### Formation energy and volume per atom in crystals that contain holmium

For 17 crystals that contain holmium, we calculated the formation energy and volume per atom with PBE, using VASP. The results are collected in the table that follows. The mean atomic mass in the table is not a result of the calculations. It follows directly from the chemical formula.

| crystal | structure | formation energy (eV/atom) | volume per atom (Å³) | mean atomic mass (u) |
|---|---|---|---|---|
| HoFeB4 | Pbam | -0.631 | 9.35 | 44.0 |
| Ho2Ti2Mn4Si7 | I4/mmm | -0.563 | 14.81 | 56.1 |
| Ho2ErFeB7 | Cmcm | -0.627 | 11.14 | 57.1 |
| NaHo4Co10P10 | I4/m | -0.940 | 13.70 | 63.3 |
| HoFe2SiC | Cmcm | -0.542 | 13.07 | 63.3 |
| HoIn2Ni4Ge4 | I-42m | -0.341 | 17.06 | 83.6 |
| HoNiGe3 | Cmmm | -0.562 | 18.08 | 88.3 |
| Ho2Zr7Co2Ge4 | P4/mbm | -0.591 | 20.14 | 91.8 |
| HoMn4Cr2Sn6 | Cmm2 | -0.057 | 17.86 | 92.4 |
| HoMn4In4Sn2 | I-42m | 0.000 | 21.05 | 98.3 |
| HoNiAs | P6_3/mmc | -1.056 | 18.03 | 99.5 |
| Ho3MnSe6 | Cmc2_1 | -1.717 | 25.84 | 102.4 |
| Pr3HoAlFe | F-43m | -0.093 | 26.43 | 111.7 |
| HoIn4CoRh | Pnma | -0.268 | 20.64 | 112.3 |
| Ho3NiGe2 | Pnma | -0.799 | 21.96 | 116.5 |
| Ho2In3Ni | P6_3/mmc | -0.333 | 22.40 | 122.2 |
| Tb2HoFeSn2 | Pnma | -0.492 | 25.68 | 129.3 |

Of all the crystals in the table, Pr3HoAlFe has the largest volume per atom, at 26.43 Å³, and HoFeB4 has the smallest, at 9.35 Å³. The volume per atom and the mean atomic mass are broadly linked, in that crystals with a larger volume per atom mostly show a higher mean atomic mass. Compare Ho3MnSe6 and Ho3NiGe2: the volume per atom is larger for Ho3MnSe6 (25.84 Å³, against 21.96 Å³), while the mean atomic mass is lower (102.4 u, against 116.5 u).